Calculated density, formation energy and mean nearest-neighbour distance of 14 crystals that contain sulfur. Method PBE+D3(BJ), program GPAW 26.7.0. Unlike the other columns, mean atomic mass follows directly from the formula.

```
crystal           density (g/cm³)  mean atomic mass (u)  formation energy (eV/atom)  mean nearest-neighbour distance (Å)
ReSnSe2S2 (P3m1)              7.0                    88                       -0.16                                2.558
InAuTeS (R3m)                 7.0                   118                       -0.18                                2.550
MoSnS4 (P2_1/m)               4.8                    57                       -0.59                                2.478
NbMo3Se5S3 (Pm)               6.3                    73                       -0.84                                2.459
TiReSe2S2 (P3m1)              6.7                    76                       -0.70                                2.446
SiSn3S8 (C2/m)                4.2                    53                       -0.57                                2.441
ReSeS (P6_3mc)                9.3                    99                       -0.27                                2.435
GaAuTeS (R3m)                 6.9                   107                       -0.22                                2.420
PtWS4 (P2/m)                  7.7                    85                       -0.41                                2.402
ReMo3S8 (P-6m2)               5.9                    61                       -0.86                                2.398
ReMo3S8 (Pmm2)                5.9                    61                       -0.87                                2.392
GaS (R3m)                     3.9                    51                       -0.73                                2.356
Ge3SnS8 (I-42m)               3.6                    49                       -0.42                                2.268
Na2SO4 (Fddd)                 2.7                    20                       -1.89                                1.736
```

On the whole, the higher the formation energy, the higher the mean atomic mass. An exception is Ge3SnS8: its formation energy is higher than that of NbMo3Se5S3 (-0.42 eV/atom against -0.84 eV/atom), yet its mean atomic mass is lower (49 u against 73 u). The tendency also fails for GaS and ReMo3S8 (Pmm2): with a higher formation energy than ReMo3S8 (Pmm2) (-0.73 eV/atom against -0.87 eV/atom), GaS still has a lower mean atomic mass (51 u against 61 u).